Calculated values of transverse speed of sound and Young's modulus follow for 9 crystals of space group P4/mmm that contain palladium. Method: SevenNet-l3i5. Program: SevenNet.

| crystal | transverse speed of sound (km/s) | Young's modulus (GPa) |
|---|---|---|
| Fe7Pd6Pt | 2.18 | 133.89 |
| CoNi6Pd | 2.81 | 200.46 |
| Ni5Pd2Pt | 2.34 | 167.39 |
| Mn2CoPd | 2.70 | 164.35 |
| Co5Pd | 2.68 | 176.92 |
| In2Pd | 1.04 | 25.75 |
| Fe3Pd2 | 2.31 | 137.84 |
| Cu6PdSn | 1.95 | 97.19 |
| Ho2ZnPd | 1.42 | 53.02 |

CoNi6Pd has the highest Young's modulus in the table, at 200.46 GPa, and In2Pd the lowest, at 25.75 GPa. The Young's modulus and the transverse speed of sound broadly rise together in this table. Not every pair follows the tendency. Ni5Pd2Pt has a higher Young's modulus than Mn2CoPd (167.39 GPa and 164.35 GPa), but its transverse speed of sound is lower (2.34 km/s and 2.70 km/s). The 3 crystals that contain cobalt have a mean Young's modulus of 180.58 GPa. The others average 102.51 GPa.